### Crystals that contain aluminium: minimum optical phonon frequency, transverse speed of sound and Poisson's ratio

In this example we look at 10 crystals that contain aluminium. For each of them the table gives the minimum optical phonon frequency, transverse speed of sound and Poisson's ratio, all calculated with PBEsol using VASP.

| crystal | min. optical phonon at Γ (cm⁻¹) | transverse speed of sound (km/s) | Poisson's ratio |
|---|---|---|---|
| AlGaIn2Bi2As2 (Pmm2) | 23.91 | 1.9 | 0.30 |
| AlNi2Cu (Pmm2) | 140.40 | 3.1 | 0.32 |
| Al2S3 (R-3c) | 166.29 | 4.4 | 0.27 |
| AlInS2 (C2/c) | 20.44 | 1.8 | 0.29 |
| AlGaO3 (R-3) | 177.45 | 4.7 | 0.28 |
| Al2GaSbP2 (I-4m2) | 70.50 | 3.3 | 0.27 |
| Al7Sb2As4P (R3m) | 33.58 | 3.1 | 0.27 |
| Sc2AlN3 (I4/mmm) | 133.63 | 6.3 | 0.20 |
| Al3Co2Ir (P4/mmm) | 126.91 | 3.7 | 0.26 |
| AlAgAs2P2 (C2) | 41.30 | 2.4 | 0.29 |

If we sort the table by Poisson's ratio, AlNi2Cu comes out on top with 0.32, and Sc2AlN3 sits at the bottom with 0.20. As a rule of thumb for this table, a higher transverse speed of sound mostly comes with a lower Poisson's ratio, even if not every pair of crystals follows it. We should not expect the rule to hold for every pair. For AlNi2Cu and AlInS2, the transverse speed of sound values are 3.1 km/s and 1.8 km/s, so AlNi2Cu has the higher one, but the Poisson's ratio values are 0.32 and 0.29, and the Poisson's ratio of AlNi2Cu is higher. The tendency also fails for AlGaO3 compared with Al2GaSbP2. Here AlGaO3 is the crystal with the higher transverse speed of sound (4.7 km/s versus 3.3 km/s), and still its Poisson's ratio is higher, since it comes to 0.28, whereas Al2GaSbP2 has 0.27.